Calculated formation energy and mean nearest-neighbour distance of crystals of space group Imm2 that contain tin

For 10 crystals of space group Imm2 that contain tin, the formation energy and mean nearest-neighbour distance were calculated in UPET 0.3.1 at the PET-OMAD-S level and are listed in the table. Unlike the other columns, the mean atomic mass needs no calculation and follows from the formula.

| crystal | formation energy (eV/atom) | mean atomic mass (u) | mean nearest-neighbour distance (Å) |
|---|---|---|---|
| CsRbSnI5Br | -1.0971 | 116.8 | 3.0671 |
| Mg6SiGeSn | -0.2101 | 40.6 | 2.7681 |
| Ge5Sn | 0.0240 | 80.3 | 2.4852 |
| SiGe3Sn2 | 0.0705 | 80.6 | 2.5191 |
| Si2GeSn2 | 0.1121 | 73.2 | 2.4977 |
| Si2Sn | 0.1135 | 58.3 | 2.4326 |
| Si3Sn7 | 0.1567 | 91.5 | 2.7595 |
| GeSn2Pb2 | 0.1691 | 144.9 | 2.7847 |
| Si4Ge2SnC3 | 0.3019 | 41.2 | 2.0409 |
| Si2SnC3 | 0.5554 | 35.2 | 1.8312 |

At the two ends of the mean nearest-neighbour distance range are CsRbSnI5Br, with 3.0671 Å, and Si2SnC3, with 1.8312 Å. Sorting by mean atomic mass roughly sorts by mean nearest-neighbour distance too: a higher mean atomic mass mostly goes with a larger mean nearest-neighbour distance. Compare Ge5Sn and Mg6SiGeSn: the mean atomic mass of Ge5Sn is higher (80.3 u against 40.6 u), while its mean nearest-neighbour distance of 2.4852 Å is smaller than the 2.7681 Å of Mg6SiGeSn. Mg6SiGeSn and Si4Ge2SnC3 have nearly the same mean atomic mass (40.6 u and 41.2 u) but clearly different mean nearest-neighbour distances (2.7681 Å and 2.0409 Å).